### Mean nearest-neighbour distance and minimum direct gap across crystals that contain zirconium

The mean nearest-neighbour distance and minimum direct gap below are computed values. We got them with r2SCAN+rVV10 in the unnamed plane-wave code, for 19 crystals that contain zirconium.

```
crystal             mean nearest-neighbour distance (Å)  minimum direct gap (eV)
ZrHf3O8 (Pmm2)                                    2.062                     5.08
Ba2ZrSnO6 (Fm-3m)                                 2.242                     4.95
SrCaZrSnO6 (F-43m)                                2.195                     4.75
ZrO2 (Pca2_1)                                     2.066                     4.50
ZrO2 (P2_1/c)                                     2.088                     4.20
SrZr2PbO6 (Pmm2)                                  2.150                     3.90
BaCaZr2O6 (Cmmm)                                  2.198                     3.87
Ba3Zr2O7 (I4/mmm)                                 2.257                     3.83
Sr2ZrTiO6 (Amm2)                                  2.071                     3.52
Ca2ZrTiO6 (I4/m)                                  2.059                     3.37
Sr2ZrTiO6 (Fm-3m)                                 2.138                     2.93
Ba2ZrTiO6 (Fm-3m)                                 2.175                     2.83
Sr2ZrTiO6 (P4mm)                                  2.113                     2.72
Zr3SnPb2O9 (P-3m1)                                2.189                     2.58
ZrTi3O8 (Cmmm)                                    1.964                     2.46
Zr3TiO8 (I4/mmm)                                  2.140                     2.15
ZrHfGe2O8 (Pmmm)                                  1.958                     1.87
MgZrGe2O5 (P3m1)                                  2.018                     1.51
ZrTiCo2As2 (P-4m2)                                2.447                     1.50
```

For the mean nearest-neighbour distance, the two ends are ZrTiCo2As2 at 2.447 Å and ZrHfGe2O8 at 1.958 Å. Sort by the minimum direct gap and look at the mean nearest-neighbour distance. It jumps around. No clear relation.